**Density of states near the Fermi level, mean nearest-neighbour distance and surface energy of films with (11-20) faces**

Using GPAW, the density of states near the Fermi level, mean nearest-neighbour distance and surface energy were calculated at the PBE level for 9 films with (11-20) faces, and the values are summarised in the following table.

```
crystal          crystal structure   film  DOS within 0.2 eV of the Fermi level (states/eV per atom)  mean nearest-neighbour distance (Å)  surface energy (J/m²)
Si2Ge3C3(11-20)               P3m1  8.2 Å                                                      0.265                               1.9310                    0.7
TiNbC(11-20)                  P3m1  4.6 Å                                                      0.694                               2.0488                    2.7
Nb2BP(11-20)              P6_3/mmc  5.0 Å                                                      0.502                               2.2815                    2.8
CoNi2Si6(11-20)              P-3m1  3.8 Å                                                      0.439                               2.3069                    1.4
CoCu(11-20)                   R-3m  6.2 Å                                                      1.030                               2.4122                    1.9
ScAuGe(11-20)               P6_3mc  6.5 Å                                                      0.505                               2.6871                    1.3
Ge2SnPb(11-20)                 R3m  6.7 Å                                                      0.430                               2.7466                    0.5
LiCuPb(11-20)             P6_3/mmc  7.0 Å                                                      0.413                               2.7527                    0.6
Bi(11-20)                     R-3m  4.6 Å                                                      0.341                               3.0714                    0.2
```

The highest density of states near the Fermi level in the table is that of CoCu(11-20) (1.030 states/eV per atom), and the lowest is that of Si2Ge3C3(11-20) (0.265 states/eV per atom). Broadly speaking, the density of states near the Fermi level follows the surface energy: where one is higher, the other is usually higher. Si2Ge3C3(11-20) and Ge2SnPb(11-20) depart from this pattern: with 0.7 J/m² against 0.5 J/m², Si2Ge3C3(11-20) has the higher surface energy, yet its density of states near the Fermi level of 0.265 states/eV per atom is lower than the 0.430 states/eV per atom found for Ge2SnPb(11-20).